We run the unnamed code with r2SCAN on 11 single layers and report their calculated work function and density of states near the Fermi level in the table. We take the crystal structures as relaxed with PBE+D3(BJ) and do not relax them again.

| crystal | work function (eV) | DOS within 0.2 eV of the Fermi level (states/eV per atom) |
|---|---|---|
| NbS2 | 5.4 | 0.58 |
| NbWTe4 | 5.0 | 0.57 |
| NbMoS4 | 6.2 | 0.45 |
| VSe2 | 5.0 | 0.43 |
| ReMo4S10 | 4.4 | 0.32 |
| NbWMo2S8 | 6.0 | 0.29 |
| HfVS4 | 6.1 | 0.28 |
| TiSe2 | 5.4 | 0.25 |
| HfTe2 | 4.8 | 0.23 |
| MoTe2 | 4.5 | 0.23 |
| ZrSnSe4 | 6.1 | 0.16 |

In this table, the density of states near the Fermi level and the work function show no clear relation. Averaged over the 4 crystals that contain niobium, the density of states near the Fermi level comes to 0.47 states/eV per atom, against 0.27 states/eV per atom for the rest. The density of states near the Fermi level reaches its maximum for NbS2 (0.58 states/eV per atom) and its minimum for ZrSnSe4 (0.16 states/eV per atom).